Calculated maximum atomic spin moment, density of states near the Fermi level and degree of spin polarisation near the Fermi level for 12 crystals that contain carbon are given in the table. The calculations used PBE as implemented in SIESTA. Structural relaxation was carried out separately, with PBEsol, prior to these calculations.

<table>
<tr><th>crystal</th><th>structure</th><th>max. spin moment of an atom (μB)</th><th>DOS within 0.2 eV of the Fermi level (states/eV per atom)</th><th>degree of spin polarisation (%)</th></tr>
<tr><td>Mn3In2Ru3C2</td><td>Pmmm</td><td>2.8</td><td>0.630</td><td>34.09</td></tr>
<tr><td>Mn6AlCuC2</td><td>P4/mmm</td><td>2.7</td><td>0.699</td><td>16.05</td></tr>
<tr><td>Mn3In2Re3C2</td><td>P-4m2</td><td>2.4</td><td>0.743</td><td>17.92</td></tr>
<tr><td>Mn3In2Ru3C2</td><td>P-4m2</td><td>2.4</td><td>0.691</td><td>23.03</td></tr>
<tr><td>Nb2CrCN2</td><td>Immm</td><td>2.2</td><td>0.505</td><td>18.03</td></tr>
<tr><td>Ti2Sn2Pb3C3</td><td>P3m1</td><td>1.8</td><td>0.728</td><td>26.48</td></tr>
<tr><td>Fe2C</td><td>Pnnm</td><td>1.6</td><td>0.772</td><td>52.89</td></tr>
<tr><td>Ti2Ta3Sn2C3</td><td>P3m1</td><td>0.8</td><td>0.758</td><td>29.42</td></tr>
<tr><td>Fe2TeC</td><td>Pmc2_1</td><td>0.7</td><td>0.800</td><td>49.51</td></tr>
<tr><td>LiTiCo6C2</td><td>P4/mmm</td><td>0.7</td><td>0.620</td><td>51.17</td></tr>
<tr><td>MnCrB7C</td><td>Pm</td><td>0.5</td><td>0.277</td><td>0.44</td></tr>
<tr><td>Fe2CS</td><td>Pmc2_1</td><td>0.4</td><td>0.445</td><td>8.65</td></tr>
</table>

The maximum atomic spin moment ranges from 0.4 μB for Fe2CS to 2.8 μB for Mn3In2Ru3C2 (Pmmm). In this set of crystals, the density of states near the Fermi level and the maximum atomic spin moment do not appear to be related in any clear way. Averaged over the 3 crystals that contain indium, the maximum atomic spin moment is 2.5 μB. For the rest of the table the mean is 1.3 μB. These results say nothing about whether all the crystals can be made, and a number of them are purely hypothetical.